A table of band gap and mean nearest-neighbour distance for crystals of space group Cmmm that contain fluorine

To get a feel for how such data can be read, we start from a table of 7 crystals of space group Cmmm that contain fluorine. Their band gap and mean nearest-neighbour distance were calculated with r2SCAN in VASP. The values of mean atomic mass are not outcomes of the calculations but follow from the formula of each crystal.

| crystal | band gap (eV) | mean nearest-neighbour distance (Å) | mean atomic mass (u) |
|---|---|---|---|
| Ca2OF2 | 3.430 | 2.303 | 27 |
| Na2YS2F | 1.913 | 2.487 | 36 |
| Sr2OF2 | 3.277 | 2.470 | 46 |
| Na2YSe2F | 1.671 | 2.570 | 52 |
| Na2YTe2F | 1.264 | 2.720 | 68 |
| Tl6SiGeF14 | 3.918 | 2.144 | 72 |
| Pb2OF2 | 1.894 | 2.476 | 94 |

Of all the crystals listed, Tl6SiGeF14 has the largest band gap (3.918 eV) and Na2YTe2F the smallest (1.264 eV). In most cases, the crystal with the larger band gap of a pair is also the one whose mean nearest-neighbour distance is smaller, so one property tends to fall as the other rises. The comparison of Na2YS2F with Pb2OF2 goes against the trend. Although Na2YS2F has the larger band gap of the two, 1.913 eV rather than 1.894 eV, its mean nearest-neighbour distance is larger: 2.487 Å against 2.476 Å. If we separate the crystals that contain sodium from the others, we find a mean band gap of 1.616 eV for these 3 and 3.130 eV for the remaining ones.

We should add that calculations alone do not show whether all of these crystals can be made. Several of them are so far purely theoretical.